## Minimum direct gap, electron affinity and layer spacing of sheets that contain cadmium

We ran PBE+D3(BJ) calculations in VASP 6.6.1 on 16 sheets that contain cadmium, and what you see in the table are the resulting minimum direct gap, electron affinity and layer spacing.

```
crystal                             form  minimum direct gap (eV)  electron affinity (eV)  layer spacing (Å)
MgCdH4O4                        2 layers                     2.53                    1.64              4.619
CaCdH4O4                        3 layers                     2.82                    1.82              4.721
CdH2O2                          4 layers                     1.87                    2.50              4.616
CdI2O6                          2 layers                     3.29                    2.99              8.664
MgCdCl4                         2 layers                     4.10                    3.79              5.899
ZnCdCl4                         2 layers                     3.90                    3.91              5.882
CdI2      turned 180°, I over a deeper I                     2.50                    3.94              6.865
CdGeI4                          3 layers                     2.34                    3.96              6.886
CdBiClO2                        2 layers                     3.06                    4.03              6.043
Sc2CdSe4            parallel, Se over Sc                     1.43                    4.12             12.778
CdCl2               parallel, Cl over Cl                     3.80                    4.17              6.548
CdBr2                           3 layers                     2.95                    4.25              6.341
Cd2HgCl6                        2 layers                     2.74                    4.93              5.896
CdF2               turned 180°, F over F                     3.62                    5.23              5.065
CdGeBr6                         2 layers                     1.44                    5.51              6.134
TiCdCl6                         2 layers                     2.01                    5.78              5.853
```

Among these crystals, MgCdCl4 has the largest minimum direct gap, 4.10 eV, while Sc2CdSe4 has the smallest, 1.43 eV. If you try to match minimum direct gap against electron affinity, nothing systematic comes out here. Averaged over the 6 crystals that contain chlorine, the minimum direct gap is 3.27 eV, while the others come to 2.48 eV.